So far, 10 oxygen vacancies have been calculated with PBEsol in Quantum ESPRESSO, and their outward shift of the neighbours, gap between filled and empty levels, defect formation energy and maximum shift of a host atom are listed in the table.

| crystal | crystal structure | defect | mean outward shift of neighbours (Å) | gap between filled and empty levels (eV) | defect formation energy (eV) | max. shift of a host atom (Å) |
|---|---|---|---|---|---|---|
| V2CrAuO7 | C2 | O vacancy (next to 1 Au, 1 Cr and 1 V), cell of 32 atoms | −0.360 | 0.53 | 3.097 | 1.421 |
| SiO2 | P1 | O vacancy (site 3 of 8), cell of 23 atoms | −0.237 | 5.05 | 5.675 | 0.367 |
| IrO2 | – | O vacancy, sheet, cell of 35 atoms | −0.166 | 0.00 | 2.470 | 0.179 |
| Zn2Al3GaO8 | R-3m | O vacancy (next to 3 Al and 1 Zn), cell of 27 atoms | −0.088 | 2.08 | 5.945 | 0.398 |
| GeSn3O8 | Immm | O vacancy (site 3 of 3), cell of 23 atoms | −0.027 | 0.89 | 3.875 | 0.178 |
| LaAlO3 | Imma | O vacancy (site 2 of 2), cell of 39 atoms | −0.001 | 1.44 | 6.305 | 0.049 |
| ZrHf2TiO8 | Pm | O vacancy (next to 2 Hf and 1 Ti), cell of 23 atoms | 0.008 | 0.47 | 5.356 | 0.145 |
| Mg3ZnO4 | Pm-3m | O vacancy (next to 6 Mg), cell of 31 atoms | 0.017 | 1.44 | 6.801 | 0.017 |
| HfTiO4 | P2_1 | O vacancy (site 4 of 4), cell of 23 atoms | 0.025 | 0.04 | 5.604 | 0.155 |
| La2O3 | P-3m1 | O vacancy (4-fold site), +1.5% biaxial strain in the (0001) plane, cell of 29 atoms | 0.076 | 0.39 | 0.846 | 0.092 |

Among these crystals, the O vacancy in SiO2 has the largest gap between filled and empty levels (5.05 eV) and the O vacancy in IrO2 the smallest (0.00 eV). In general, the gap between filled and empty levels is larger where the defect formation energy is higher, with some exceptions.

Against this trend, the O vacancy in HfTiO4 has a higher defect formation energy than the O vacancy in V2CrAuO7 (5.604 eV and 3.097 eV), but its gap between filled and empty levels of 0.04 eV is smaller than the 0.53 eV of the O vacancy in V2CrAuO7. One more exception appears for the O vacancy in Mg3ZnO4 and the O vacancy in SiO2. Even though the O vacancy in Mg3ZnO4 has the higher defect formation energy, 6.801 eV versus 5.675 eV for the O vacancy in SiO2, the gap between filled and empty levels of the O vacancy in Mg3ZnO4 is smaller, with 1.44 eV versus 5.05 eV.

In these results, defects are neutral and energies refer to atoms exchanged with the pure elements.